# Ionisation energy, surface energy relative to the bulk and H2 and electron affinity, computed for films with (100) faces

We calculated ionisation energy, surface energy relative to the bulk and H2 and electron affinity for 6 films with (100) faces with LDA, using CP2K, and put the results in the table below.

| crystal | crystal structure | film | ionisation energy (eV) | surface energy against bulk and H2 (J/m²) | electron affinity (eV) |
|---|---|---|---|---|---|
| SiGe(100) | Iba2 | 10.2 Å, H-capped | 3.89 | 0.03 | 3.7 |
| SiGe4(100) | C2/m | 17.1 Å, H-capped | 4.27 | 0.18 | 3.5 |
| GeSn(100) | Pmma | 8.6 Å, H-capped | 4.28 | 0.18 | 3.5 |
| Si3Ge(100) | Fmm2 | 11.7 Å, H-capped | 4.39 | 0.07 | 3.6 |
| Si3Sn(100) | Pmma | 8.0 Å, H-capped | 4.50 | -0.04 | 3.8 |
| SiGe5(100) | I-4m2 | 4.0 Å, H-capped | 4.64 | 0.12 | 2.5 |

Electron affinity and surface energy relative to the bulk and H2 mostly pull in opposite directions in this table. SiGe4(100) and SiGe5(100) don't follow the trend. The electron affinity of SiGe4(100) is 3.5 eV, that of SiGe5(100) 2.5 eV, yet SiGe4(100) has the higher surface energy relative to the bulk and H2: 0.18 J/m² against 0.12 J/m².